# Crystals of space group Pmmm that contain platinum: formation energy and lattice parameter a

For 12 crystals of space group Pmmm that contain platinum, formation energy and lattice parameter a were calculated with PBE, using Quantum ESPRESSO.

| crystal | formation energy (eV/atom) | a (Å) |
|---|---|---|
| AlAuPt10P2 | -0.39 | 3.9099 |
| Ti4Al7Pt | -0.53 | 3.9087 |
| TiTaPtRu | -0.57 | 3.7119 |
| MnCoNiPt | -0.15 | 3.6880 |
| FeNiPdPt | -0.16 | 3.6631 |
| MnFeNiPt | -0.15 | 3.6510 |
| FeCoNiPt | -0.15 | 3.6437 |
| MnFeNi5Pt | -0.16 | 3.6101 |
| TiAlCoPt | -0.67 | 3.3802 |
| PtRhO4 | -0.60 | 3.1673 |
| FePt2Re | -0.07 | 2.7270 |
| FeNiPt2 | -0.20 | 2.7193 |

The largest lattice parameter a belongs to AlAuPt10P2 (3.9099 Å), the smallest to FeNiPt2 (2.7193 Å). Sorting by the formation energy leaves the lattice parameter a without a clear pattern. Calculations of this kind leave open whether all these crystals can be made. Some exist only on paper.